**Crystals of space group Imm2: minimum direct gaps**

For 7 crystals of space group Imm2 the minimum direct gaps were computed with vdW-DF2, using SIESTA 5.4.2, and the results are listed below. For the structures themselves, a relaxation with PBE+D3(BJ) was done first, and these calculations start from it. Keep in mind that the average atomic mass is simply worked out from the formula and involves no calculation of the crystal.

```
crystal,mean atomic mass (u),minimum direct gap (eV)
InB7N8,18.9,0.58
GeSb2O5,49.5,0.91
Mo2TeSe3,92.7,0.91
SiSb2O5,44.0,1.10
Sb2CO5,41.9,1.27
MoSeS,69.0,1.38
AlB7N8,13.4,3.16
```

Looking at the minimum direct gap, the range runs from 0.58 eV for InB7N8 up to 3.16 eV for AlB7N8. The minimum direct gap does not say much about the mean atomic mass here. The two do not follow any clear pattern.